The table below holds the work function and density of states near the Fermi level of 9 films with (001) faces, obtained from PW91 calculations performed in SIESTA. These calculations start from structures relaxed with PBEsol.

```
crystal	crystal structure	film	work function (eV)	DOS within 0.2 eV of the Fermi level (states/eV per atom)
MnO(001)	–	11 Å, Mn at the surface	2.8	0.311
Y4Ni3Si(001)	–	11 Å, Si at the surface	2.9	0.840
Ti6Al5Ga(001)	C2/m	5.9 Å	3.8	1.248
YNi(001)	–	11 Å, Ni at the surface	2.5	0.633
Mn3Co2O5(001)	–	11 Å, Co at the surface	3.8	0.615
W3Mo2(001)	C2/m	5.0 Å	3.5	0.955
ZrTi4N5(001)	I4/m	8.6 Å	2.4	0.458
Co(001)	fcc	5.2 Å	4.4	1.452
Nb2Ag(001)	–	10 Å, Ag at the surface	4.1	1.052
```

At the extremes of work function lie Co(001), with 4.4 eV, and ZrTi4N5(001), with 2.4 eV. In most cases, the density of states near the Fermi level is higher where the work function is larger. The trend does not hold for Mn3Co2O5(001) and Y4Ni3Si(001). Although the work function of Mn3Co2O5(001) is larger (3.8 eV versus 2.9 eV), its density of states near the Fermi level, 0.615 states/eV per atom, is lower than that of Y4Ni3Si(001), 0.840 states/eV per atom.